This section reports the band gaps of 14 crystals that contain nitrogen. The values were calculated with the unnamed plane-wave code, using HSE06. All structures were relaxed beforehand with rVV10, and these geometries were kept for the present calculations. Unlike the other columns, the mean atomic mass is obtained directly from the composition.

```
crystal,structure,mean atomic mass (u),band gap (eV)
BSbN2,P-6m2,40,0.0
GaInBN3,Amm2,40,1.5
B2SbN,P-6m2,39,0.0
InBN2,P-6m2,38,0.0
AlB2SbN2,Cm,33,0.7
B3SbN2,P6_3/mmc,30,0.3
B2AsN,Imm2,28,0.0
B3SbN4,Amm2,26,0.0
InB3N4,Amm2,25,0.9
ScB2N3,Amm2,18,1.2
AlB2N3,R32,15,3.4
AlB3N4,P-6m2,14,3.8
AlB3N4,Amm2,14,4.0
BN,P-6m2,12,5.6
```

Averaged over the 5 crystals that contain antimony, the band gap is 0.2 eV. For the remaining crystals the mean is 2.3 eV. The band gaps roughly run against the mean atomic masses, with the smaller band gaps found mostly among the crystals of higher mean atomic mass. A counterexample is GaInBN3, whose mean atomic mass (40 u) is higher than that of B3SbN4 (26 u) but whose band gap (1.5 eV) is larger than the value for B3SbN4 (0.0 eV).